For 9 crystals that contain aluminium, the densities of states near the Fermi level were computed with MS-PBEl using VASP 6.6.1, and the results are given in the table. The crystal structures were relaxed beforehand with r2SCAN. The chemical formula fixes the mean atomic mass, so this quantity requires no calculation.

| crystal | DOS within 0.2 eV of the Fermi level (states/eV per atom) | mean atomic mass (u) |
|---|---|---|
| Ta6AlNi (Pm-3) | 1.331 | 146.4 |
| Ti2AlC (P6_3/mmc) | 0.330 | 33.7 |
| Ti6AlNi (Pm-3) | 1.267 | 46.6 |
| AlNi2AgTe4 (I-42m) | 0.658 | 95.3 |
| Mn6AlNi (Pm-3) | 0.698 | 51.9 |
| AlCu2AgTe4 (I-42m) | 0.634 | 96.5 |
| AlNi (C2/m) | 0.370 | 42.8 |
| AlNi (CsCl type) | 0.409 | 42.8 |
| Ti5Al2C3 (R-3m) | 0.321 | 32.9 |

There is a general tendency for the mean atomic mass to be higher when the density of states near the Fermi level is higher. The tendency does not hold for Ti6AlNi and AlCu2AgTe4: Ti6AlNi has the higher density of states near the Fermi level of the two, 1.267 states/eV per atom against 0.634 states/eV per atom, but its mean atomic mass, 46.6 u, is lower than that of AlCu2AgTe4, 96.5 u. Separating the 6 crystals that contain nickel from the rest gives mean density of states near the Fermi level values of 0.789 states/eV per atom and 0.428 states/eV per atom respectively. At 1.331 states/eV per atom, Ta6AlNi has the highest density of states near the Fermi level in the table, and Ti5Al2C3, at 0.321 states/eV per atom, has the lowest.